Calculations with r2SCAN in VASP give the effective hole mass and minimum direct gap for the 9 crystals of three elements in the table below.

\begin{tabular}{lrrr}
\hline
crystal & structure & hole mass (mₑ) & minimum direct gap (eV) \\
\hline
LaHO2 & P2\_1/m & 2.888 & 4.6 \\
Ca3V2O8 & C2/m & 2.351 & 4.0 \\
MgB2H8 & P4\_2nm & 1.921 & 5.8 \\
TaAgO3 & cubic perovskite & 1.614 & 2.6 \\
SrCaSb & I4/mmm & 1.504 & 0.4 \\
RbPt2S3 & R-3m & 1.239 & 1.4 \\
TaCu3Se4 & P-43m & 0.650 & 1.0 \\
Zn3CdO4 & P-4m2 & 0.377 & 0.6 \\
ScPdP & half-Heusler & 0.216 & 1.2 \\
\hline
\end{tabular}

On the whole, the minimum direct gap is larger where the effective hole mass is larger, although this is a tendency and not a strict rule. SrCaSb and ScPdP go against this. Although SrCaSb has the larger effective hole mass of the two (1.504 mₑ and 0.216 mₑ), its minimum direct gap of 0.4 eV is smaller than the 1.2 eV of ScPdP.